Calculated band gaps of crystals of space group Pmc2_1

I used FLEUR with LDA to calculate the band gaps of 7 crystals of space group Pmc2_1. The table collects the results. The crystal structures come from an earlier relaxation with r2SCAN. The column with the mean atomic mass is taken from the formula, not from the calculations.

| crystal | band gap (eV) | mean atomic mass (u) |
|---|---|---|
| ZnAlNO | 1.996 | 30.59 |
| ZnBeS2 | 3.038 | 34.63 |
| ZnBeSe2 | 2.150 | 58.08 |
| CoPtSi2 | 0.000 | 77.55 |
| ZnBeTe2 | 1.604 | 82.40 |
| TaVGe4 | 0.000 | 87.07 |
| YTaGe2 | 0.000 | 103.78 |

In the series ZnBeS2 3.038 eV, ZnBeSe2 2.150 eV, ZnBeTe2 1.604 eV, only one element changes, and the band gap decreases at every step. The band gap and the mean atomic mass tend to move in opposite directions, with some exceptions. One deviation concerns ZnBeS2 and ZnAlNO: with 3.038 eV against 1.996 eV, ZnBeS2 has the larger band gap, yet its mean atomic mass, 34.63 u, is higher than the 30.59 u of ZnAlNO. Averaged over the 4 crystals that contain zinc, the band gap is 2.197 eV. For the rest it is 0.000 eV.